### The net spin moment per atom and band gap on the k-point mesh of crystals of space group P321

VASP was used to compute the net spin moment per atom and band gap on the k-point mesh of 14 crystals of space group P321 with r2SCAN. The table collects the results. These calculations start from structures that were already relaxed with PBE+U. A gap below 0.1 eV counts as zero. Unlike the other values, the mean atomic mass is fixed by the formula alone.

```json
[
  {"crystal": "LiNi6Ag2F18", "net moment per atom (μB)": 0.111, "mean atomic mass (u)": 33.96, "gap on the k-point mesh (eV)": 0.0},
  {"crystal": "La3MnGa5O14", "net moment per atom (μB)": 0.130, "mean atomic mass (u)": 45.40, "gap on the k-point mesh (eV)": 2.5},
  {"crystal": "La3HfNi5O14", "net moment per atom (μB)": 0.130, "mean atomic mass (u)": 48.38, "gap on the k-point mesh (eV)": 0.6},
  {"crystal": "Sr3CoGe5O14", "net moment per atom (μB)": 0.130, "mean atomic mass (u)": 39.52, "gap on the k-point mesh (eV)": 1.1},
  {"crystal": "K6TiCr2F18", "net moment per atom (μB)": 0.148, "mean atomic mass (u)": 26.98, "gap on the k-point mesh (eV)": 0.8},
  {"crystal": "V2Ge4Pb3O14", "net moment per atom (μB)": 0.174, "mean atomic mass (u)": 53.83, "gap on the k-point mesh (eV)": 0.2},
  {"crystal": "NaCrAgF6", "net moment per atom (μB)": 0.222, "mean atomic mass (u)": 32.98, "gap on the k-point mesh (eV)": 0.3},
  {"crystal": "LiScNiF6", "net moment per atom (μB)": 0.222, "mean atomic mass (u)": 24.95, "gap on the k-point mesh (eV)": 3.4},
  {"crystal": "LiVMnF6", "net moment per atom (μB)": 0.333, "mean atomic mass (u)": 25.20, "gap on the k-point mesh (eV)": 1.1},
  {"crystal": "LiMgCrF6", "net moment per atom (μB)": 0.333, "mean atomic mass (u)": 21.91, "gap on the k-point mesh (eV)": 3.4},
  {"crystal": "NaFeCuF6", "net moment per atom (μB)": 0.444, "mean atomic mass (u)": 28.49, "gap on the k-point mesh (eV)": 0.9},
  {"crystal": "LiMnGaF6", "net moment per atom (μB)": 0.555, "mean atomic mass (u)": 27.29, "gap on the k-point mesh (eV)": 3.2},
  {"crystal": "LiMnAlF6", "net moment per atom (μB)": 0.556, "mean atomic mass (u)": 22.54, "gap on the k-point mesh (eV)": 4.3},
  {"crystal": "LiMn2F6", "net moment per atom (μB)": 1.000, "mean atomic mass (u)": 25.64, "gap on the k-point mesh (eV)": 0.0}
]
```

As a rule, the net spin moment per atom goes down as the mean atomic mass goes up. It is a tendency, not a law. V2Ge4Pb3O14 and LiNi6Ag2F18 go against the trend. The mean atomic mass is 53.83 u for V2Ge4Pb3O14 and 33.96 u for LiNi6Ag2F18. But the net spin moment per atom is 0.174 μB for V2Ge4Pb3O14 and 0.111 μB for LiNi6Ag2F18, so it is larger for V2Ge4Pb3O14. The net spin moment per atom ranges from 0.111 μB for LiNi6Ag2F18 up to 1.000 μB for LiMn2F6.